Listed here are 8 crystals of three elements, each with its density and effective electron mass as calculated in VASP at the MS-B86bl level.

```
crystal                    density (g/cm³)  electron mass (mₑ)
Zn3Te2Se (Imm2)                       5.46               0.098
Si3SnO8 (Pmmm)                        5.03               0.347
Al6SbP5 (P3m1)                        2.73               0.359
CsCdF3 (cubic perovskite)             5.21               0.427
KCdF3 (cubic perovskite)              3.83               0.463
CaSiAs2 (I-42d)                       3.64               0.470
NaCdF3 (cubic perovskite)             3.64               0.478
Hg3PbS4 (P-43m)                       6.74               0.516
```

Looking at the density, the values span from 2.73 g/cm³ for Al6SbP5 to 6.74 g/cm³ for Hg3PbS4. Knowing the density of a crystal here does not tell you much about its effective electron mass, since the two are not related in any obvious way.